# Mean nearest-neighbour distances of crystals that contain tungsten: calculated values

The mean nearest-neighbour distances of 12 crystals that contain tungsten were obtained from PBE calculations performed with SIESTA and are collected in the table. The mean atomic mass is not a result of the calculations but follows directly from the chemical formula.

| crystal | structure | mean atomic mass (u) | mean nearest-neighbour distance (Å) |
|---|---|---|---|
| V2RuWO10 | Pmn2_1 | 39.06 | 1.77 |
| CrWMoO9 | P2/m | 39.65 | 1.86 |
| Ca2WN2 | C2/m | 58.40 | 2.13 |
| CrW2MoN4 | P-6m2 | 71.46 | 2.14 |
| ZrTaW2Si8 | C222 | 72.04 | 2.55 |
| W3S8 | Cmmm | 73.45 | 2.35 |
| W4Si5C3 | Cm | 75.98 | 2.16 |
| ZrW3N4 | Pm-3m | 87.35 | 2.21 |
| Ta2NbW2C5 | R-3m | 88.25 | 2.21 |
| CoWSi | Pnma | 90.29 | 2.36 |
| TaNb2WGe4 | R3m | 105.14 | 2.60 |
| WSe3 | P4/ncc | 105.19 | 2.37 |

A tendency is observed for the mean atomic mass to be higher where the mean nearest-neighbour distance is larger. A departure from this tendency is seen for ZrTaW2Si8 and Ta2NbW2C5. Although the mean nearest-neighbour distance of ZrTaW2Si8 (2.55 Å) is larger than that of Ta2NbW2C5 (2.21 Å), its mean atomic mass is lower, at 72.04 u against 88.25 u. For W3S8 and WSe3, the mean nearest-neighbour distance is nearly identical (2.35 Å and 2.37 Å), but the mean atomic mass differs markedly (73.45 u and 105.19 u).